Calculations with the unnamed code at the PBE0+D3(BJ)-ATM level have now been completed for 6 crystals of two elements, and the table gives their band gaps. All structures come from an earlier relaxation with PBEsol. Only the mean atomic mass does not come from the calculations, since it follows directly from the formula.

| crystal | structure | band gap (eV) | mean atomic mass (u) |
|---|---|---|---|
| HfO2 | I4_1/amd | 6.91 | 70 |
| Ta2O5 | Cmmm | 4.40 | 63 |
| SnO2 | I4_1/amd | 3.97 | 50 |
| ZrO2 | I4_1/amd | 6.33 | 41 |
| TiO2 | I4_1/amd | 4.39 | 27 |
| SiC | P6_3mc | 3.90 | 20 |

Ranked by band gap, HfO2 stands at the top with 6.91 eV and SiC at the bottom with 3.90 eV. As a rule, a higher mean atomic mass goes along with a larger band gap in this table. Against this trend, Ta2O5 has a higher mean atomic mass than ZrO2 (63 u and 41 u), but its band gap of 4.40 eV is smaller than the 6.33 eV of ZrO2.